## Mean nearest-neighbour distance and minimum direct gap of crystals of space group I4/mmm

Below, 13 crystals of space group I4/mmm are listed together with their mean nearest-neighbour distance and minimum direct gap. All values were obtained from calculations with r2SCAN+rVV10 in the unnamed plane-wave code.

<table>
<tr><th>crystal</th><th>mean nearest-neighbour distance (Å)</th><th>minimum direct gap (eV)</th></tr>
<tr><td>Sr3Zr2O7</td><td>2.1930</td><td>3.970</td></tr>
<tr><td>Li5BrCl4</td><td>2.5135</td><td>6.839</td></tr>
<tr><td>ZnPb2F6</td><td>2.2021</td><td>4.657</td></tr>
<tr><td>Zr3TiO8</td><td>2.1402</td><td>2.152</td></tr>
<tr><td>Ba3Zr2O7</td><td>2.2566</td><td>3.827</td></tr>
<tr><td>In2CdF4</td><td>2.2613</td><td>2.845</td></tr>
<tr><td>K2Na2I2O</td><td>2.5805</td><td>1.943</td></tr>
<tr><td>Li2MgNb2O7</td><td>2.0098</td><td>2.555</td></tr>
<tr><td>ZnPb2Br6</td><td>2.7976</td><td>2.350</td></tr>
<tr><td>SrO2</td><td>1.8478</td><td>3.413</td></tr>
<tr><td>PaNa3F8</td><td>2.2480</td><td>5.030</td></tr>
<tr><td>Zr2Pb3O7</td><td>2.1905</td><td>2.422</td></tr>
<tr><td>SrLi2Nb2O7</td><td>2.0257</td><td>2.468</td></tr>
</table>

In the present data, the minimum direct gap and the mean nearest-neighbour distance are not related in any evident way.